# Films with (0001) faces compared by mean nearest-neighbour distance and work function

For 7 films with (0001) faces, mean nearest-neighbour distance and work function were computed using PBEsol in the unnamed plane-wave code, and the results are collected below.

```
crystal          crystal structure                     film  mean nearest-neighbour distance (Å)  work function (eV)
Cu3Sn2Pb3(0001)                  –  11 Å, Cu at the surface                                 2.68                4.51
TaGeAs(0001)                     –   9 Å, As at the surface                                 2.63                4.48
Nb3S4(0001)                 P6_3/m                    8.4 Å                                 2.41                4.37
W4Mo(0001)                    R-3m                    4.5 Å                                 2.48                4.04
Hf5Sn6Pb4(0001)                  –  13 Å, Pb at the surface                                 2.94                4.01
Lu3Y2(0001)                      –   13 Å, Y at the surface                                 3.35                3.41
Li2AuP(0001)              P6_3/mmc                   11.6 Å                                 2.50                1.87
```

Plotted against each other, mean nearest-neighbour distance and work function show no clear pattern for these crystals. Compare W4Mo(0001) and Li2AuP(0001). Their mean nearest-neighbour distances almost match (2.48 Å, 2.50 Å), while their work functions differ clearly (4.04 eV, 1.87 eV).